**Crystals that contain aluminium: calculated band gap, effective electron mass and effective hole mass**

The band gap, effective electron mass and effective hole mass of 13 crystals that contain aluminium are tabulated below. I obtained them from calculations with HSE06, carried out in VASP 6.6.1.

```
crystal	band gap (eV)	electron mass (mₑ)	hole mass (mₑ)
AlCuHg2Se4 (I-4)	0.9	0.08	0.23
AlCd2AgTe4 (I-42m)	1.8	0.12	0.35
Al2GeSe (I-42d)	1.8	0.33	0.51
AlGa2Cd3As3Se3 (Cm)	1.4	0.08	0.18
AlCd2CuSe4 (I-4)	1.6	0.13	0.37
InAlN2 (P3m1)	2.2	0.20	0.56
GaAlAs2 (P3m1)	1.7	0.13	0.23
Al3GaSb3P (R3m)	1.0	0.16	0.20
Al5InP6 (P3m1)	2.1	0.40	0.40
AlCdSbSe (R3m)	1.2	0.13	0.21
AlHgSbSe (R3m)	0.5	0.07	0.16
AlCuTe2 (I-42d)	2.2	0.14	0.33
AlGa3Sb3P (R3m)	0.7	0.16	0.14
```

Crystals that contain antimony (4 of them) average 0.8 eV in band gap, while the remaining ones average 1.7 eV. I see a tendency for the effective hole mass to follow the band gap: where the band gap is larger, the effective hole mass is mostly larger too. An example against the trend: AlGa2Cd3As3Se3 has a larger band gap than AlCuHg2Se4, 1.4 eV compared with 0.9 eV, and still a smaller effective hole mass, 0.18 mₑ compared with 0.23 mₑ.